We calculated the minimum direct gaps of 12 crystals that contain tin. The method was RPBE, and the program was GPAW 26.7.0. The results are in the table. Before these calculations, the structures were relaxed with r2SCAN. The mean atomic mass in the table followed directly from each formula.

```
crystal	structure	mean atomic mass (u)	minimum direct gap (eV)
CsSnI2Br	P4/mmm	117.1	0.4
BeSnAs2	I-42d	69.4	1.0
ZrSnSe4	I-4	87.6	1.2
GeSnSe4	I-4	84.5	1.6
Ba2TiSnO6	P4/mmm	53.7	2.2
SrSnO3	cubic perovskite	50.9	2.3
SnPbO3	cubic perovskite	74.8	2.6
K2SnCl6	Fm-3m	45.5	2.6
K2SnCl6	P2_1/c	45.5	3.0
SnSiO4	P2_1	35.1	3.1
SnSiO4	I-4	35.1	3.7
Ti2SnO6	C2	34.5	3.7
```

Mean atomic mass and minimum direct gap tended to move in opposite directions. A higher mean atomic mass usually came with a smaller minimum direct gap. Compare GeSnSe4 with BeSnAs2. The mean atomic mass of GeSnSe4 was 84.5 u, that of BeSnAs2 was 69.4 u. The minimum direct gap came to 1.6 eV and 1.0 eV. So the minimum direct gap of GeSnSe4 was larger, against the tendency.